Crystals of four elements: effective electron mass, effective hole mass and minimum direct gap

The table lists the effective electron mass, effective hole mass and minimum direct gap of 10 crystals of four elements, which we calculate with r2SCAN in the unnamed code. A relaxation with r2SCAN+D3(BJ) precedes these calculations and fixes the structures. Such calculations cannot settle whether each crystal here can be made, and a few of them exist only on paper.

| crystal | electron mass (mₑ) | hole mass (mₑ) | minimum direct gap (eV) |
|---|---|---|---|
| HfSnSe2S2 (P3m1) | 0.4 | 0.346 | 1.643 |
| Al2GaB3N6 (P-6m2) | 0.9 | 0.530 | 2.049 |
| NaZr2HO5 (Cm) | 1.3 | 1.605 | 3.753 |
| NaHf2HO5 (Cm) | 0.6 | 1.575 | 3.495 |
| GeSnSe2S2 (P3m1) | 0.4 | 0.484 | 0.952 |
| GeSn2Se5S (Cm) | 0.4 | 0.821 | 0.788 |
| TiSnSe2S2 (P3m1) | 0.7 | 0.202 | 0.497 |
| In8TeSe6S (Cm) | 0.1 | 0.235 | 0.834 |
| ZrSnSe2S2 (P3m1) | 0.5 | 0.353 | 1.574 |
| BiSbTe2S (R3m) | 0.5 | 0.326 | 0.355 |

The effective hole mass reaches its maximum for NaZr2HO5 (1.605 mₑ) and its minimum for TiSnSe2S2 (0.202 mₑ). Where the minimum direct gap is larger, the effective hole mass is usually larger too. An exception is HfSnSe2S2, whose minimum direct gap of 1.643 eV is larger than that of GeSn2Se5S (0.788 eV), while its effective hole mass, 0.346 mₑ, is smaller than that of GeSn2Se5S, 0.821 mₑ. The effective hole mass in the series TiSnSe2S2 0.202 mₑ, ZrSnSe2S2 0.353 mₑ, HfSnSe2S2 0.346 mₑ rises at some steps and falls at others.